### Computed effective hole mass, mean nearest-neighbour distance and effective electron mass of crystals of space group Cm that contain nitrogen

This table covers 10 crystals of space group Cm that contain nitrogen. The effective hole mass, mean nearest-neighbour distance and effective electron mass shown for each were calculated with r2SCAN, with VASP as the code.

<table>
<tr><th>crystal</th><th>hole mass (mₑ)</th><th>mean nearest-neighbour distance (Å)</th><th>electron mass (mₑ)</th></tr>
<tr><td>Y3Sc3AlN7</td><td>0.4</td><td>2.2145</td><td>0.3</td></tr>
<tr><td>Sc3AlGa3N7</td><td>0.5</td><td>2.0918</td><td>0.5</td></tr>
<tr><td>AlGa3P2N2</td><td>0.5</td><td>2.0621</td><td>0.2</td></tr>
<tr><td>ScGaIn4N6</td><td>0.5</td><td>2.0600</td><td>0.2</td></tr>
<tr><td>Sc3Al3Ga2N8</td><td>0.5</td><td>2.0447</td><td>0.7</td></tr>
<tr><td>ScAl2GaIn2N6</td><td>2.0</td><td>1.9684</td><td>0.2</td></tr>
<tr><td>Ga5InN6</td><td>0.5</td><td>1.9609</td><td>0.2</td></tr>
<tr><td>Al2Ga3InN6</td><td>0.7</td><td>1.9277</td><td>0.2</td></tr>
<tr><td>SiGeN2O</td><td>1.8</td><td>1.7004</td><td>0.4</td></tr>
<tr><td>Al3B5N8</td><td>0.7</td><td>1.6386</td><td>0.4</td></tr>
</table>

The largest mean nearest-neighbour distance in the table belongs to Y3Sc3AlN7 (2.2145 Å), and the smallest to Al3B5N8 (1.6386 Å). Crystals with a larger effective hole mass tend to have a smaller mean nearest-neighbour distance, though not in every case. One exception is ScAl2GaIn2N6 compared with Al3B5N8: ScAl2GaIn2N6 has the larger effective hole mass of the two (2.0 mₑ against 0.7 mₑ), yet its mean nearest-neighbour distance is larger (1.9684 Å against 1.6386 Å).